### Results for crystals of space group I4/mmm: density of states near the Fermi level and Fermi velocity

For 13 crystals of space group I4/mmm, the table gives the density of states near the Fermi level and Fermi velocity as calculated with PBE. The calculations were run in FLEUR.

| crystal | DOS within 0.2 eV of the Fermi level (states/eV per atom) | mean Fermi velocity (×10⁵ m/s) |
|---|---|---|
| Co2Ir | 1.4 | 3.03 |
| Ti2Zn | 1.0 | 2.70 |
| VPd3 | 0.8 | 2.85 |
| FeNi2 | 0.8 | 3.66 |
| ZrAg2 | 0.6 | 2.26 |
| Sn | 0.5 | 14.90 |
| HfAu2 | 0.5 | 3.07 |
| TaAs2 | 0.5 | 8.70 |
| YAg2 | 0.4 | 5.57 |
| Li3In | 0.4 | 7.87 |
| YAu2 | 0.4 | 6.31 |
| Mg2Zn | 0.3 | 11.87 |
| Pt2Si | 0.3 | 10.46 |

The Fermi velocity ranges from 2.26 ×10⁵ m/s for ZrAg2 to 14.90 ×10⁵ m/s for Sn. As a general tendency, the density of states near the Fermi level and the Fermi velocity move in opposite directions: crystals whose density of states near the Fermi level is higher usually have a lower Fermi velocity.

One exception is Co2Ir compared with ZrAg2: its density of states near the Fermi level is higher, 1.4 states/eV per atom against 0.6 states/eV per atom, but its Fermi velocity of 3.03 ×10⁵ m/s is higher than the 2.26 ×10⁵ m/s of ZrAg2. A further exception concerns Sn and YAg2. Sn has the higher density of states near the Fermi level of the two (0.5 states/eV per atom against 0.4 states/eV per atom), yet its Fermi velocity of 14.90 ×10⁵ m/s is higher than the 5.57 ×10⁵ m/s of YAg2.